Minimum direct gaps of crystals that contain tin

We calculated the minimum direct gaps of 11 crystals that contain tin. The method was mBJ, and the program was VASP 6.6.1. The atomic positions and cells had been relaxed with r2SCAN+rVV10 before these runs. The mean atomic mass is not a calculated result. It follows from the formula.

| crystal | structure | minimum direct gap (eV) | mean atomic mass (u) |
|---|---|---|---|
| ZnSnO2 | P4mm | 2.7 | 54.0 |
| Sr2GeSnF8 | P4mm | 4.6 | 43.2 |
| Sn8TeS7 | Cm | 1.2 | 81.4 |
| Sn8TeO7 | Cm | 1.7 | 74.3 |
| MgSnO2 | P4mm | 3.1 | 43.8 |
| SnSe | Cmcm | 0.7 | 98.8 |
| GeSnO2 | P4mm | 2.2 | 55.8 |
| GeSnTeSe | Pmc2_1 | 0.9 | 99.5 |
| Ca2GeSnF8 | P4mm | 4.6 | 35.3 |
| CdSnO2 | P4mm | 1.8 | 65.8 |
| GeSnPb2F8 | P4mm | 4.3 | 63.1 |

The mean minimum direct gap is 4.5 eV for the 3 crystals that contain fluorine, and 1.8 eV for the rest. In most cases, a crystal with a higher mean atomic mass has a smaller minimum direct gap. This is a tendency, not a law. Among the departures from this tendency is GeSnPb2F8. Its mean atomic mass of 63.1 u exceeds the 54.0 u of ZnSnO2, whereas its minimum direct gap (4.3 eV) is larger than the 2.7 eV found for ZnSnO2.